# Point defects in crystals that contain silicon: calculated maximum gap near the Fermi level and distance to the site's neighbours

The table below lists the maximum gap near the Fermi level and distance to the site's neighbours of 10 point defects in crystals that contain silicon. All values were calculated with LDA in CP2K.

```
crystal     crystal structure                                                               defect  max. gap near the Fermi level (eV)  mean distance to neighbours (Å)
SiGe                     Pmna                       12.5% P, −3% biaxial strain in the (001) plane                                0.35                            2.351
Si2GeSn                 P-4m2                                           As-doped, cell of 32 atoms                                0.28                            2.430
Si3Ge2                     Cm                                           As-doped, cell of 30 atoms                                0.44                            2.433
Zn2Si2As3P                 C2                                           Sn-doped, cell of 48 atoms                                1.08                            2.528
SiGe6                      Cm                                           Sb-doped, cell of 28 atoms                                0.27                            2.600
CdSiP2                  I-42d                                                               25% Zn                                1.23                            2.382
Si7Ge                  P2_1/m                                           Ga-doped, cell of 32 atoms                                0.25                            2.366
SiC                  wurtzite  B-doped, +1.5% biaxial strain in the (0001) plane, cell of 36 atoms                                2.15                            1.950
Si                       R-3m                       12.5% P, −2% biaxial strain in the (111) plane                                0.27                            2.320
Si13Sn                     R3                                            B-doped, cell of 28 atoms                                0.35                            2.090
```

We find no clear connection between maximum gap near the Fermi level and distance to the site's neighbours among these crystals. The 5 crystals that contain germanium have a mean distance to the site's neighbours of 2.436 Å, while the others have a mean of 2.254 Å.